# The change in volume per atom, distance to the site's neighbours and substitution energy of point defects in crystals that contain zinc

The following table gives the calculated change in volume per atom, distance to the site's neighbours and substitution energy of 8 point defects in crystals that contain zinc. The calculations were carried out with PBE in VASP.

<table>
<tr><th>crystal</th><th>crystal structure</th><th>defect</th><th>change in volume (%)</th><th>mean distance to neighbours (Å)</th><th>substitution energy (eV)</th></tr>
<tr><td>SrZn2Sb2</td><td>P-3m1</td><td>Cu-doped, cell of 30 atoms</td><td>−1.0</td><td>2.708</td><td>0.51</td></tr>
<tr><td>RbZn4As3</td><td>P4/mmm</td><td>Ca-doped, cell of 32 atoms</td><td>−0.7</td><td>4.030</td><td>0.22</td></tr>
<tr><td>MgZnO2</td><td>Pmn2_1</td><td>Ni-doped, cell of 32 atoms</td><td>−0.3</td><td>1.999</td><td>2.24</td></tr>
<tr><td>TiZn</td><td>CsCl type</td><td>Hf-doped, cell of 32 atoms</td><td>1.0</td><td>2.783</td><td>0.08</td></tr>
<tr><td>Zn6SeS5</td><td>P3m1</td><td>Al-doped, cell of 36 atoms</td><td>1.5</td><td>2.316</td><td>0.92</td></tr>
<tr><td>Zn5CdO6</td><td>P3m1</td><td>S-doped, cell of 48 atoms</td><td>2.2</td><td>2.251</td><td>1.92</td></tr>
<tr><td>ZnCdO2</td><td>R3m</td><td>Cl-doped, cell of 28 atoms</td><td>3.8</td><td>2.555</td><td>1.15</td></tr>
<tr><td>Mg3Zn5O8</td><td>Imm2</td><td>Bi-doped, cell of 32 atoms</td><td>4.0</td><td>2.264</td><td>5.23</td></tr>
</table>

Of all entries, the substitution energy of Bi-doped Mg3Zn5O8 is the highest, with 5.23 eV. The substitution energy of Hf-doped TiZn is the lowest, with 0.08 eV. Crystals with a larger distance to the site's neighbours tend to have a lower substitution energy. An exception is provided by Ca-doped RbZn4As3 and Hf-doped TiZn. The distance to the site's neighbours is larger for Ca-doped RbZn4As3, at 4.030 Å compared with 2.783 Å, yet the substitution energy of Ca-doped RbZn4As3 is higher, at 0.22 eV compared with 0.08 eV. A nearly equal distance to the site's neighbours is found for S-doped Zn5CdO6 (2.251 Å) and Bi-doped Mg3Zn5O8 (2.264 Å), whereas the substitution energy is 1.92 eV for the former and 5.23 eV for the latter.

Energies are given for neutral defects. The pure elements serve as the reservoirs with which atoms are exchanged.